Below are 12 films with (11-20) faces that contain phosphorus. For each one, GPAW calculations at the PBEsol level give the work function, density of states near the Fermi level, mean nearest-neighbour distance and surface energy shown.

\begin{tabular}{lrrrrrr}
\hline
crystal & crystal structure & film & work function (eV) & DOS within 0.2 eV of the Fermi level (states/eV per atom) & mean nearest-neighbour distance (Å) & surface energy (J/m²) \\
\hline
InSb2P3(11-20) & P-6m2 & 9.2 Å & 4.44 & 0.319 & 2.50 & 0.3 \\
MgGeAsP(11-20) & R3m & 6.0 Å & 5.01 & 0.538 & 2.39 & 0.5 \\
BaZrPI(11-20) & R3m & 6.1 Å & 2.47 & 0.693 & 2.77 & 0.6 \\
In2AsP(11-20) & R-3m & 7.8 Å & 4.79 & 0.459 & 2.64 & 0.7 \\
SrZrPI(11-20) & R3m & 4.0 Å & 2.76 & 1.075 & 2.71 & 0.7 \\
ZnGeAsP(11-20) & R3m & 5.9 Å & 5.25 & 0.293 & 2.32 & 0.8 \\
BeGeAsP(11-20) & R3m & 5.6 Å & 5.44 & 0.268 & 2.22 & 0.9 \\
ScAl2P3(11-20) & P-6m2 & 7.2 Å & 4.85 & 0.301 & 2.42 & 1.1 \\
TiP(11-20) & P6\_3/mmc & 8.6 Å & 4.31 & 0.687 & 2.38 & 2.0 \\
WP(11-20) & WC type & 6.4 Å & 4.67 & 0.591 & 2.41 & 2.6 \\
MoP(11-20) & WC type & 6.4 Å & 4.61 & 0.763 & 2.39 & 2.6 \\
TaP(11-20) & WC type & 9.9 Å & 4.22 & 0.475 & 2.48 & 2.9 \\
\hline
\end{tabular}

The density of states near the Fermi level ranges from 0.268 states/eV per atom for BeGeAsP(11-20) up to 1.075 states/eV per atom for SrZrPI(11-20). You can see a tendency for the work function to be smaller where the density of states near the Fermi level is higher. The tendency breaks for MgGeAsP(11-20) and InSb2P3(11-20). With 0.538 states/eV per atom against 0.319 states/eV per atom, the density of states near the Fermi level of MgGeAsP(11-20) is higher, yet its work function (5.01 eV) is larger than that of InSb2P3(11-20) (4.44 eV). A similar density of states near the Fermi level does not guarantee a similar work function: BaZrPI(11-20) and TiP(11-20) have 0.693 states/eV per atom and 0.687 states/eV per atom, but 2.47 eV and 4.31 eV.